### Selected crystals that contain hafnium: calculated band gaps

Values of band gaps are given for 12 crystals that contain hafnium. They were obtained from HSE06 calculations run in VASP 6.6.1. Structures: relaxed with PBE+D3(BJ) prior to these calculations. Mean atomic masses are derived from the formulas, not from the calculations.

```
crystal	structure	mean atomic mass (u)	band gap (eV)
ZrHfS6	Pm	58	1.9
Hf2SeS3	P3m1	89	1.2
HfSnF8	P2	45	6.2
HfTi4Se5S5	P3m1	62	0.0
ZrHf2Se6	P-31m	102	0.8
ZrHfCl8	P2	55	4.9
HfSnTe4	P-3m1	135	0.0
HfTa2SeS5	P3m1	87	0.0
HfSiSe	P4/nmm	95	0.0
ZrHfSe2S2	Pm	82	1.1
HfSnI8	P2	131	1.2
HfSnO4	P-3m1	60	3.8
```

Mean band gap: 0.5 eV for the 6 crystals that contain selenium, 3.0 eV for the rest. The table shows a broad inverse relation between mean atomic mass and band gap: a higher mean atomic mass usually accompanies a smaller band gap. The trend does not hold for HfSnI8 relative to HfTi4Se5S5: mean atomic mass 131 u against 62 u, band gap 1.2 eV against 0.0 eV. The crystal with the higher mean atomic mass thus has the larger band gap. Another exception concerns ZrHf2Se6 and HfTa2SeS5. Although ZrHf2Se6 has a higher mean atomic mass than HfTa2SeS5 (102 u against 87 u), its band gap is larger: 0.8 eV against 0.0 eV.